# Density, volume per atom and formation energy for crystals of space group P6_3/mmc

This table collects calculated density, volume per atom and formation energy for 15 crystals of space group P6_3/mmc, obtained with PBE as implemented in the unnamed code. Mean atomic masses were obtained from the formulas, not from the calculations. With PBE, volumes usually come out a little too large, and densities correspondingly a little too low.

| crystal | density (g/cm³) | volume per atom (Å³) | formation energy (eV/atom) | mean atomic mass (u) |
|---|---|---|---|---|
| TiMoN2 | 7.2 | 9.9 | -0.93 | 43 |
| ScAl3C3 | 3.3 | 11.7 | -0.41 | 23 |
| Ni3W2Si | 12.9 | 12.3 | -0.30 | 95 |
| Ti3C2 | 4.5 | 12.4 | -0.76 | 34 |
| LiScO2 | 2.7 | 12.7 | -2.85 | 21 |
| LaF3 | 5.8 | 14.1 | -4.12 | 49 |
| InCuO2 | 6.1 | 14.2 | -1.11 | 53 |
| LaNiSnH2 | 7.1 | 14.9 | -0.58 | 64 |
| Hf3B2 | 10.9 | 17.0 | -0.30 | 111 |
| MgHfSi | 7.2 | 17.9 | -0.16 | 77 |
| MgAlAu2 | 10.1 | 18.4 | -0.52 | 111 |
| TiGe | 4.6 | 21.7 | -0.15 | 60 |
| Sr4Au3PtAs4 | 7.9 | 25.1 | -0.96 | 120 |
| Pr2Ni2I | 6.8 | 25.6 | -0.74 | 105 |
| BaZrSe3 | 5.3 | 29.0 | -1.62 | 93 |

The volume per atom ranges from 9.9 Å³ for TiMoN2 to 29.0 Å³ for BaZrSe3. There is a tendency for the mean atomic mass to be higher where the volume per atom is larger. This does not hold for InCuO2 and Ni3W2Si. The volume per atom of InCuO2 is larger (14.2 Å³ against 12.3 Å³), while its mean atomic mass is lower (53 u against 95 u). Although the volume per atom of Ni3W2Si (12.3 Å³) is close to that of Ti3C2 (12.4 Å³), their mean atomic mass differs clearly, at 95 u and 34 u.